# Table of mean nearest-neighbour distance and surface energy for films with (11-20) faces that contain nitrogen

These are my SevenNet-0 results from SevenNet for 10 films with (11-20) faces that contain nitrogen, listing the mean nearest-neighbour distance and surface energy of each.

```
crystal          crystal structure   film  mean nearest-neighbour distance (Å)  surface energy (J/m²)
ZrHfCN(11-20)                  R3m  6.5 Å                                2.145                  2.520
TaNbN2(11-20)                P-6m2  7.3 Å                                2.128                  2.068
TiNb3N4(11-20)               P-6m2  7.4 Å                                2.106                  2.247
WN(11-20)                  WC type  7.2 Å                                2.095                  1.088
ZrMoN2(11-20)                P-6m2  7.3 Å                                2.059                  0.525
ScAlInN3(11-20)               P3m1  4.7 Å                                2.041                  1.841
Al2PN(11-20)                  P3m1  6.9 Å                                1.972                  0.590
WMoN2(11-20)                  P3m1  5.8 Å                                1.959                  1.082
ZnGeN2(11-20)                  R3m  9.7 Å                                1.869                  1.036
CaCN2(11-20)                  R-3m  3.7 Å                                1.499                  0.474
```

I get the largest mean nearest-neighbour distance for ZrHfCN(11-20), 2.145 Å, and the smallest mean nearest-neighbour distance for CaCN2(11-20), 1.499 Å. As a rough trend, the entries with a higher surface energy also have a larger mean nearest-neighbour distance. One case that doesn't fit is WMoN2(11-20) compared with ZrMoN2(11-20). The surface energy of WMoN2(11-20) is 1.082 J/m² and that of ZrMoN2(11-20) is 0.525 J/m², but the mean nearest-neighbour distance of WMoN2(11-20) (1.959 Å) is smaller than the 2.059 Å of ZrMoN2(11-20).